**Table of band gaps for crystals of space group I4_1/amd**

Here are calculated band gaps for 8 crystals of space group I4_1/amd. The calculations were done with LDA in GPAW 26.7.0. Before these calculations, the structures had been relaxed with PBEsol. Mean atomic masses are not from the calculations but from the formulas.

| crystal | band gap (eV) | mean atomic mass (u) |
|---|---|---|
| ScPO4 | 4.606 | 23.3 |
| NaBiS2 | 0.697 | 74.0 |
| Si2Sn | 0.000 | 58.3 |
| NbBO4 | 2.737 | 28.0 |
| BaGe2 | 0.000 | 94.2 |
| RhO2 | 0.000 | 45.0 |
| SrO2 | 0.000 | 39.9 |
| GaAlN2 | 1.970 | 31.2 |

As a rule, the larger the band gap, the lower the mean atomic mass, although the trend is not strict. NaBiS2 does not fit the trend. Compared with SrO2, its band gap is larger (0.697 eV against 0.000 eV), while its mean atomic mass is higher (74.0 u against 39.9 u).